### Crystals that contain oxygen: computed net spin moments per atom

Below you find the net spin moments per atom for 7 crystals that contain oxygen. The numbers are calculated values. We used HSEsol in VASP 6.6.1. The crystal structures were relaxed beforehand with a different method, PBEsol. The mean atomic mass is listed for comparison. It is worked out from the formula alone.

<table>
<tr><th>crystal</th><th>net moment per atom (μB)</th><th>mean atomic mass (u)</th></tr>
<tr><td>NaLiMn2O4 (Pmm2)</td><td>0.00</td><td>25.48</td></tr>
<tr><td>Sr2NbRuO6 (P4/mbm)</td><td>0.11</td><td>46.52</td></tr>
<tr><td>Sr2NbRuO6 (I4/m)</td><td>0.10</td><td>46.52</td></tr>
<tr><td>GdScO3 (P3m1)</td><td>1.40</td><td>50.04</td></tr>
<tr><td>Sr2MnWO6 (Fm-3m)</td><td>0.50</td><td>51.00</td></tr>
<tr><td>NiMoPb2O6 (Fm-3m)</td><td>0.20</td><td>66.50</td></tr>
<tr><td>Ce3InO (Pm-3m)</td><td>0.67</td><td>110.24</td></tr>
</table>

Of all crystals here, GdScO3 has the largest net spin moment per atom: 1.40 μB. NaLiMn2O4 has the smallest net spin moment per atom: 0.00 μB. Crystals with a larger net spin moment per atom tend to have a higher mean atomic mass as well. The tendency does not always hold. For GdScO3 the net spin moment per atom is 1.40 μB, for NiMoPb2O6 it is 0.20 μB. The mean atomic mass of GdScO3 is 50.04 u, which is lower than the 66.50 u of NiMoPb2O6.